For 9 crystals that contain tin, the table gives the band gaps that the unnamed code yields at the r2SCAN+D4 level. The mean atomic mass does not come from the calculations but follows from the formula.

| crystal | mean atomic mass (u) | band gap (eV) |
|---|---|---|
| SnTe (zinc blende) | 123.16 | 0.13 |
| SnBr4 (P2_1/c) | 87.67 | 3.01 |
| SnF4 (I4/mmm) | 38.94 | 4.22 |
| SnSe (Fm-3m) | 98.84 | 0.37 |
| BaSnO3 (cubic perovskite) | 60.81 | 1.65 |
| SnO2 (P4_2/mnm) | 50.24 | 1.84 |
| SrSnO3 (Pm-3m) | 50.87 | 2.28 |
| Cu2ZnSnS4 (Pmn2_1) | 54.93 | 0.43 |
| Cu2ZnSnS4 (I-42m) | 54.93 | 0.37 |

The band gap reaches its maximum for SnF4 (4.22 eV) and its minimum for SnTe (0.13 eV). Crystals with a larger band gap mostly have a lower mean atomic mass. An exception is SnBr4, whose band gap of 3.01 eV is larger than that of Cu2ZnSnS4 (Pmn2_1) (0.43 eV), while its mean atomic mass, 87.67 u, is higher than that of Cu2ZnSnS4 (Pmn2_1), 54.93 u.